Listed below are 6 films with (11-20) faces together with their work function and density of states near the Fermi level. These quantities were computed at the HSE06 level, and the unnamed code was used for all calculations. The atomic positions and cell parameters had been optimized with r2SCAN before these calculations were performed.

```
crystal           crystal structure    film  work function (eV)  DOS within 0.2 eV of the Fermi level (states/eV per atom)
YNbN2(11-20)               P6_3/mmc   4.7 Å               3.137                                                       0.28
SrPt2Si(11-20)               P6_222   7.2 Å               3.694                                                       0.41
Ta2N(11-20)                   P-31m   5.3 Å               3.870                                                       0.66
Hf4BiAsP2(11-20)              P-6m2   3.7 Å               4.511                                                       0.38
Zr2S(11-20)               CdI2 type  14.1 Å               3.202                                                       0.37
V6Mo(11-20)                     R-3   5.6 Å               4.235                                                       0.86
```

Of all entries, Hf4BiAsP2(11-20) shows the largest work function (4.511 eV) and YNbN2(11-20) the smallest (3.137 eV). A larger work function is generally accompanied by a higher density of states near the Fermi level, although the trend is not strict. An exception is found for Hf4BiAsP2(11-20) and Ta2N(11-20). The work function of Hf4BiAsP2(11-20) is larger (4.511 eV against 3.870 eV), yet its density of states near the Fermi level is lower (0.38 states/eV per atom against 0.66 states/eV per atom).